## Crystals of space group Pn-3m that contain tin: density and lattice parameter a

Here we consider 6 crystals of space group Pn-3m that contain tin and report their density and lattice parameter a, which were calculated at the PBEsol level with VASP. The mean atomic mass listed in the table follows from the formula alone and was not computed.

| crystal | mean atomic mass (u) | density (g/cm³) | a (Å) |
|---|---|---|---|
| Sn3P2 | 83.62 | 5.026 | 6.51 |
| Sn3As2 | 101.19 | 5.607 | 6.69 |
| Sn3Sb2 | 119.93 | 5.665 | 7.06 |
| Sn3Bi2 | 154.82 | 6.878 | 7.20 |
| Ni3Cu2PdSn2 | 80.88 | 9.947 | 6.00 |
| CuAg2Au3Sn2 | 138.45 | 12.815 | 6.60 |

In terms of lattice parameter a, the table spans from Ni3Cu2PdSn2, at 6.00 Å, up to Sn3Bi2, at 7.20 Å. In most cases, a crystal with a larger lattice parameter a than another also has a higher mean atomic mass. Not every pair follows this pattern. Although Sn3As2 has a larger lattice parameter a than CuAg2Au3Sn2, 6.69 Å versus 6.60 Å, its mean atomic mass of 101.19 u is lower than that of CuAg2Au3Sn2, which is 138.45 u.